## Density of states near the Fermi level and work function computed for films that contain germanium

The table lists the density of states near the Fermi level and work function of 8 films that contain germanium, calculated with rev-vdW-DF2 in CP2K.

```
crystal	crystal structure	film	DOS within 0.2 eV of the Fermi level (states/eV per atom)	work function (eV)
NbWSi2Ge2(100)	–	12 Å, Ge at the surface	0.5	4.7
Cu4GeSb(001)	–	12 Å, Ge at the surface	0.3	4.5
WSiGe(110)	I4mm	13.8 Å	0.6	4.6
Hf2Ge2SbP(100)	–	8 Å, P at the surface	0.6	4.6
TiTaNbGe6(001)	–	14 Å, Ti at the surface	0.7	4.5
Ta2NbGe6(001)	–	14 Å, Ta at the surface	0.6	4.7
HfTaNbGe6(001)	–	14 Å, Hf at the surface	0.5	4.1
Ge3Pb3S2O10(010)	–	10 Å, S at the surface	0.2	6.1
```

The work function is largest for Ge3Pb3S2O10(010), at 6.1 eV, and smallest for HfTaNbGe6(001), at 4.1 eV. No clear trend links the work function to the density of states near the Fermi level across these crystals.